Values of volume per atom and effective electron mass for crystals of space group R-3m

Calculations with r2SCAN+rVV10 in VASP yield the volume per atom and effective electron mass of the 12 crystals of space group R-3m in the table. The mean atomic mass comes from the formula, not from the calculations.

```json
[
  {"crystal": "ZrIN", "mean atomic mass (u)": 77, "volume per atom (Å³)": 21.109, "electron mass (mₑ)": 0.8},
  {"crystal": "ScInN2", "mean atomic mass (u)": 47, "volume per atom (Å³)": 11.998, "electron mass (mₑ)": 0.7},
  {"crystal": "LiYS2", "mean atomic mass (u)": 40, "volume per atom (Å³)": 20.111, "electron mass (mₑ)": 0.5},
  {"crystal": "LiYSe2", "mean atomic mass (u)": 63, "volume per atom (Å³)": 22.848, "electron mass (mₑ)": 0.4},
  {"crystal": "La2GeBr2", "mean atomic mass (u)": 102, "volume per atom (Å³)": 33.469, "electron mass (mₑ)": 0.4},
  {"crystal": "NaCuI2", "mean atomic mass (u)": 85, "volume per atom (Å³)": 27.330, "electron mass (mₑ)": 0.4},
  {"crystal": "NaCuCl2", "mean atomic mass (u)": 39, "volume per atom (Å³)": 18.470, "electron mass (mₑ)": 0.3},
  {"crystal": "LiInO2", "mean atomic mass (u)": 38, "volume per atom (Å³)": 10.809, "electron mass (mₑ)": 0.3},
  {"crystal": "B6O", "mean atomic mass (u)": 12, "volume per atom (Å³)": 7.300, "electron mass (mₑ)": 0.3},
  {"crystal": "NaCuBr2", "mean atomic mass (u)": 62, "volume per atom (Å³)": 21.855, "electron mass (mₑ)": 0.3},
  {"crystal": "Tl2O", "mean atomic mass (u)": 142, "volume per atom (Å³)": 22.699, "electron mass (mₑ)": 0.2},
  {"crystal": "PbBi2Te4", "mean atomic mass (u)": 162, "volume per atom (Å³)": 34.937, "electron mass (mₑ)": 0.1}
]
```

Where the volume per atom is larger, the mean atomic mass is mostly higher too. The tendency does not hold for NaCuI2 and Tl2O: the volume per atom of NaCuI2 is larger (27.330 Å³ against 22.699 Å³), but its mean atomic mass, 85 u, is lower than that of Tl2O, 142 u. Among the crystals, 3 contain oxygen. Their mean volume per atom is 13.603 Å³, that of the others 23.570 Å³.